In this table you will find 7 crystals that contain aluminium. I computed their density and mean nearest-neighbour distance with AM05, running SIESTA. The mean atomic mass in the table is not a result of the calculations. It follows directly from the formula.

| crystal | mean atomic mass (u) | density (g/cm³) | mean nearest-neighbour distance (Å) |
|---|---|---|---|
| GaAlSb2 (P-4m2) | 85.1 | 4.8 | 2.670 |
| Al2In3BAs6 (Cm) | 71.6 | 4.9 | 2.395 |
| AlGa3As3P (Cm) | 61.5 | 4.5 | 2.422 |
| Al6GaSbAs6 (Cm) | 57.4 | 3.9 | 2.485 |
| Al2In2CdHgO8 (Pm) | 51.8 | 6.8 | 2.009 |
| Sc2Al (P6_3/mmc) | 39.0 | 3.1 | 2.888 |
| AlGa5N6 (P3m1) | 38.3 | 5.6 | 1.938 |

At one end of the range in mean nearest-neighbour distance stands Sc2Al with 2.888 Å, at the other AlGa5N6 with 1.938 Å. If I compare two crystals from the table, the one with the larger mean nearest-neighbour distance more often than not has the lower density. Not every pair fits. For GaAlSb2 and AlGa3As3P the mean nearest-neighbour distance is 2.670 Å and 2.422 Å, the density 4.8 g/cm³ and 4.5 g/cm³, so GaAlSb2 has the higher density in spite of its larger mean nearest-neighbour distance.